This table covers 16 films that contain boron. Its columns hold the mean nearest-neighbour distance and surface energy, which we obtain from SevenNet-l3i5 calculations in SevenNet.

| crystal | crystal structure | film | mean nearest-neighbour distance (Å) | surface energy (J/m²) |
|---|---|---|---|---|
| LaBO3(010) | Pnma | 10.2 Å | 1.5815 | 1.07 |
| TiFeB2(100) | Pmn2_1 | 9.1 Å | 1.9517 | 2.79 |
| CrB4(110) | Immm | 4.9 Å | 1.7482 | 2.31 |
| InAg2BS4(100) | I-4 | 8.3 Å | 2.1407 | 0.47 |
| NbMoB4(11-20) | P6/mmm | 7.7 Å | 1.9726 | 1.68 |
| AlB3N4(11-20) | P3m1 | 6.7 Å | 1.5572 | 0.53 |
| Co2B(101) | I4/mcm | 4.8 Å | 2.0271 | 2.56 |
| FeB4(001) | Pnnm | 9.0 Å | 1.7623 | 3.11 |
| CrWB2(010) | Amm2 | 7.6 Å | 1.9933 | 3.52 |
| FeNi3B2(110) | Fmm2 | 3.6 Å | 1.9660 | 2.15 |
| AlB2Sb2As(11-20) | P3m1 | 7.6 Å | 2.2053 | 0.81 |
| Mn2AlB2(100) | Cmmm | 10.1 Å | 2.0024 | 2.66 |
| NiB(001) | Cmcm | 5.9 Å | 1.9266 | 2.20 |
| MnCoB2(100) | Pmn2_1 | 7.6 Å | 1.9342 | 2.64 |
| BAs(110) | zinc blende | 16.9 Å | 2.0627 | 1.01 |
| ZrB2(11-20) | P6/mmm | 6.3 Å | 1.9930 | 2.42 |

CrWB2(010) has the highest surface energy in the table, 3.52 J/m², and InAg2BS4(100) has the lowest surface energy, 0.47 J/m². We see no clear link between the mean nearest-neighbour distance and the surface energy here. The mean surface energy comes to 2.68 J/m² for the 3 crystals that contain iron, against 1.84 J/m² for the rest. A similar mean nearest-neighbour distance does not guarantee a similar surface energy: NbMoB4(11-20) and CrWB2(010) give 1.9726 Å and 1.9933 Å, but 1.68 J/m² and 3.52 J/m².